The following table covers 10 films with (10-10) faces. The ionisation energy and minimum direct gap given there were calculated in GPAW 26.7.0 with HSE06@PBE. The crystal structures had been relaxed beforehand with PBEsol.

| crystal | crystal structure | film | ionisation energy (eV) | minimum direct gap (eV) |
|---|---|---|---|---|
| BeO(10-10) | wurtzite | 4.7 Å | 8.248 | 7.06 |
| MgO(10-10) | P6_3/mmc | 18.1 Å | 6.527 | 4.70 |
| GeC(10-10) | wurtzite | 8.4 Å, H-capped | 4.969 | 3.64 |
| ZnTe(10-10) | P6_3mc | 3.7 Å | 5.929 | 2.87 |
| AgCl(10-10) | wurtzite | 14.6 Å | 7.483 | 2.77 |
| CdTe(10-10) | wurtzite | 4.0 Å | 5.735 | 2.47 |
| GaSb(10-10) | wurtzite | 3.7 Å | 5.237 | 2.20 |
| Ga3As2P(10-10) | P6_3mc | 6.8 Å | 5.368 | 1.82 |
| AlSb(10-10) | wurtzite | 15.1 Å | 5.115 | 1.63 |
| ZrSiC2(10-10) | P6_3mc | 14.2 Å | 3.500 | 0.89 |

Of the crystals in the table, BeO(10-10) has the highest ionisation energy, at 8.248 eV, and ZrSiC2(10-10) has the lowest ionisation energy, at 3.500 eV. There is a general tendency for the ionisation energy to be higher where the minimum direct gap is larger. For GeC(10-10) and CdTe(10-10) the tendency is reversed. The minimum direct gap is 3.64 eV for GeC(10-10) and 2.47 eV for CdTe(10-10), while the ionisation energy is 4.969 eV and 5.735 eV, so that the ionisation energy of GeC(10-10) is lower despite its larger minimum direct gap.